**Overview of crystals of space group P-6m2 with calculated formation energy, density of states near the Fermi level and volume per atom**

We calculate the formation energy, density of states near the Fermi level and volume per atom of 8 crystals of space group P-6m2 with PBEsol, using GPAW, and collect the values in the table below.

| crystal | formation energy (eV/atom) | DOS within 0.2 eV of the Fermi level (states/eV per atom) | volume per atom (Å³) |
|---|---|---|---|
| Co3Ge2 | -0.1585 | 0.9 | 12.54 |
| ScNbBr2N2 | -0.8992 | 0.7 | 17.77 |
| KAgMo2C2 | 0.5246 | 0.6 | 15.08 |
| Pd3Si2 | -0.4164 | 0.5 | 15.24 |
| La2Cu2SnPb | -0.5252 | 0.3 | 24.46 |
| La2Be3Sb4 | -0.2601 | 0.3 | 28.54 |
| TlBiS2 | -0.1129 | 0.3 | 29.30 |
| Na6CS | 0.1478 | 0.2 | 21.08 |

TlBiS2 has the largest volume per atom in the table, at 29.30 Å³, and Co3Ge2 the smallest, at 12.54 Å³. Where the density of states near the Fermi level is higher, the volume per atom is mostly smaller. Counter to this tendency, the volume per atom of La2Be3Sb4 (28.54 Å³) is larger than that of Na6CS (21.08 Å³), even though the density of states near the Fermi level of La2Be3Sb4 is higher (0.3 states/eV per atom vs 0.2 states/eV per atom).